## Fermi velocity and density of states near the Fermi level of crystals of two elements

Using FLEUR with PBE+SOC, the Fermi velocity and density of states near the Fermi level were calculated for 14 crystals of two elements, and the results are collected in the table below. Before these calculations, the crystal structures were relaxed with PBEsol, which is another method. The mean atomic mass does not come from the calculations, since it is fixed by the chemical formula.

```
crystal	mean atomic mass (u)	mean Fermi velocity (×10⁵ m/s)	DOS within 0.2 eV of the Fermi level (states/eV per atom)
IrMo (R-3m)	144.09	5.98	0.814
ZnAu (NiAs type)	131.18	10.58	0.253
PdTe (NiAs type)	117.01	5.56	0.502
YTe (WC type)	108.25	2.71	1.324
ZrAg (P4/nmm)	99.55	4.76	0.563
AgMo3 (Cu3Au type)	98.93	6.29	0.615
TaCo3 (Cu3Au type)	89.44	2.67	0.907
ZnCd (Fd-3m)	88.89	15.34	0.364
ScSb (rock salt)	83.36	6.78	0.185
TiMo2 (CdI2 type)	79.92	3.96	1.029
NbAl (P-3m1)	59.94	3.99	0.701
TiAl (P-3m1)	37.42	3.71	0.752
LiTi2 (I4/mmm)	34.22	3.04	0.774
CaSi2 (CdI2 type)	32.08	6.48	0.195
```

The Fermi velocity ranges from 2.67 ×10⁵ m/s for TaCo3 up to 15.34 ×10⁵ m/s for ZnCd. The density of states near the Fermi level and the Fermi velocity tend to move in opposite directions, so a higher density of states near the Fermi level usually comes with a lower Fermi velocity. IrMo departs from this tendency: its density of states near the Fermi level is higher than that of NbAl (0.814 states/eV per atom against 0.701 states/eV per atom), yet its Fermi velocity is higher (5.98 ×10⁵ m/s against 3.99 ×10⁵ m/s).